Listed here are 9 crystals of space group C2/m that contain oxygen with their bulk modulus and maximum zone-centre phonon frequency without LO shift. The values come from calculations with SevenNet-l3i5, run in SevenNet.

| crystal | bulk modulus (GPa) | max. phonon at Γ, no LO shift (cm⁻¹) |
|---|---|---|
| Sr4NbBiO8 | 86 | 661 |
| Sr4NbAsO8 | 94 | 639 |
| Zn2CdSnO4 | 91 | 444 |
| MgSb2O6 | 95 | 744 |
| TlAu7O4 | 57 | 598 |
| Sr4NbSbO8 | 81 | 605 |
| Sr2TaSnO6 | 116 | 705 |
| YGaO3 | 128 | 684 |
| TaPO | 110 | 685 |

MgSb2O6 shows the highest maximum zone-centre phonon frequency without LO shift in the table (744 cm⁻¹), while Zn2CdSnO4 shows the lowest (444 cm⁻¹). In most cases, a crystal whose maximum zone-centre phonon frequency without LO shift is higher also has a higher bulk modulus. MgSb2O6 runs against this tendency: its maximum zone-centre phonon frequency without LO shift of 744 cm⁻¹ is higher than that of YGaO3 (684 cm⁻¹), yet its bulk modulus, 95 GPa, is lower than the 128 GPa of YGaO3.